Notes on density of states near the Fermi level and net spin moment per atom of films that contain manganese

The table below lists the density of states near the Fermi level and net spin moment per atom of 20 films that contain manganese, which I calculated with r2SCAN in VASP 6.6.1. Structure relaxation was done earlier, with PBE.

```
crystal            crystal structure                     film  DOS within 0.2 eV of the Fermi level (states/eV per atom)  net moment per atom (μB)
SrMnPbO4(001)                      –  12 Å, Pb at the surface                                                      0.088                       0.4
Na2Mn3Al5Ge5(100)                  –  10 Å, Na at the surface                                                      0.414                       0.6
Mn3Al5Fe2Ge5(100)                  –  10 Å, Fe at the surface                                                      0.415                       0.8
MnB(001)                        Pnma                    8.2 Å                                                      0.473                       1.2
Li2MnCoAs2(001)                P-4m2                   18.7 Å                                                      0.477                       0.8
MnGaGe(100)                   P4/nmm                    9.9 Å                                                      0.478                       1.0
LaMnSi2(001)                    Cmcm                    4.0 Å                                                      0.482                       1.0
Mn3CrB4(001)                       –   8 Å, Cr at the surface                                                      0.486                       1.1
Mn3Cr2Al5Ge5(100)                  –  10 Å, Cr at the surface                                                      0.520                       0.9
MnCoPd2(110)                    Pmmm                    4.4 Å                                                      0.526                       1.8
MnP(001)                        Pnma                    5.8 Å                                                      0.553                       1.4
Mn2As(001)                    P4/nmm                   12.6 Å                                                      0.575                       2.1
MnGe(001)                      P2_13                    7.1 Å                                                      0.590                       1.5
MnGa(110)                     P4/mmm                    9.6 Å                                                      0.602                       1.6
YMnAs2(100)                   P4/nmm                    3.9 Å                                                      0.634                       0.9
MnFeNi2(100)                   I-4m2                    7.1 Å                                                      0.700                       2.1
NbMnP(010)                      Pnma                    5.4 Å                                                      0.718                       1.0
MnCo3(110)                      Pmmm                    6.1 Å                                                      0.812                       2.3
Mn3Sn(0001)                 P6_3/mmc                    8.6 Å                                                      0.815                       2.6
Mn3Si(110)                     Fm-3m                    8.0 Å                                                      0.851                       1.9
```

Sorting by net spin moment per atom roughly sorts by density of states near the Fermi level too, since larger net spin moments per atom tend to come with higher densities of states near the Fermi level. One pair that does not fit is MnCoPd2(110) (net spin moment per atom 1.8 μB, density of states near the Fermi level 0.526 states/eV per atom) and NbMnP(010) (net spin moment per atom 1.0 μB, density of states near the Fermi level 0.718 states/eV per atom). The net spin moment per atom of MnCoPd2(110) is larger, and still its density of states near the Fermi level is lower. Of all entries, Mn3Si(110) comes out with the highest density of states near the Fermi level (0.851 states/eV per atom). The lowest density of states near the Fermi level is that of SrMnPbO4(001), at 0.088 states/eV per atom.